Below, 12 crystals that contain tellurium are compared by their density and band gap, each calculated with r2SCAN as implemented in the unnamed plane-wave code.

```
crystal	structure	density (g/cm³)	band gap (eV)
Sn3TeS2	P-3m1	5.64	0.00
LiGa2CuTe4	I-42m	5.28	0.50
Sc2TeS2	Immm	3.71	1.12
TiTe	NiAs type	6.83	0.00
ScGeBiTe4	Cccm	6.29	0.00
Zn3Cd3TeSe3S2	P31m	5.23	1.44
Th4As3PTe4	I-42m	8.55	0.00
GaCdSbTe	R3m	5.63	0.26
Al2GaCd3Bi3Te3	Cm	6.06	0.00
Sn4Te2SeS	P4/mmm	5.95	0.00
Cd2Cu4Si2TeSe7	Cm	5.37	0.00
Sn5PbTe6	C2/m	6.61	0.25
```

Looking down the table, the crystals with a higher density mostly show a smaller band gap. Sn5PbTe6 does not fit this tendency: its density is higher than that of Sn3TeS2 (6.61 g/cm³ against 5.64 g/cm³), yet its band gap is larger (0.25 eV against 0.00 eV). Of the crystals in the table, 4 contain sulfur. Their mean density is 5.13 g/cm³, against 6.33 g/cm³ for the others. The density of LiGa2CuTe4, 5.28 g/cm³, is close to that of Zn3Cd3TeSe3S2, 5.23 g/cm³. Their band gap values, however, are clearly apart (0.50 eV for LiGa2CuTe4 and 1.44 eV for Zn3Cd3TeSe3S2). The highest density in the table belongs to Th4As3PTe4 (8.55 g/cm³), and the lowest to Sc2TeS2 (3.71 g/cm³).